The table below lists the minimum direct gap and transverse speed of sound of 9 crystals of space group P6_3/mmc, calculated with PBEsol in VASP. The column for mean atomic mass is computed from the formula of each crystal and is independent of the method used.

| crystal | minimum direct gap (eV) | mean atomic mass (u) | transverse speed of sound (km/s) |
|---|---|---|---|
| K3Sb | 0.45 | 59.8 | 1.7 |
| BaLiAs | 0.84 | 73.1 | 2.5 |
| YInCd2O5 | 0.97 | 56.5 | 2.3 |
| LiTaTe2 | 0.99 | 110.8 | 2.1 |
| ScN | 1.04 | 29.5 | 4.4 |
| KNbO2 | 1.50 | 41.0 | 4.2 |
| LiNbO2 | 1.66 | 33.0 | 4.3 |
| Cs2Pt | 1.83 | 153.6 | 1.0 |
| Ca3BPO3 | 2.46 | 26.3 | 4.1 |

The transverse speed of sound ranges from 1.0 km/s for Cs2Pt to 4.4 km/s for ScN. There is a general tendency for the mean atomic mass to be lower in crystals with a higher transverse speed of sound. One departure from the trend concerns LiNbO2 and Ca3BPO3. With a transverse speed of sound of 4.3 km/s, LiNbO2 lies above Ca3BPO3 at 4.1 km/s, but its mean atomic mass, 33.0 u, is higher than that of Ca3BPO3, 26.3 u. The mean transverse speed of sound is 3.7 km/s for the 4 crystals that contain oxygen and 2.3 km/s for all other crystals in the table.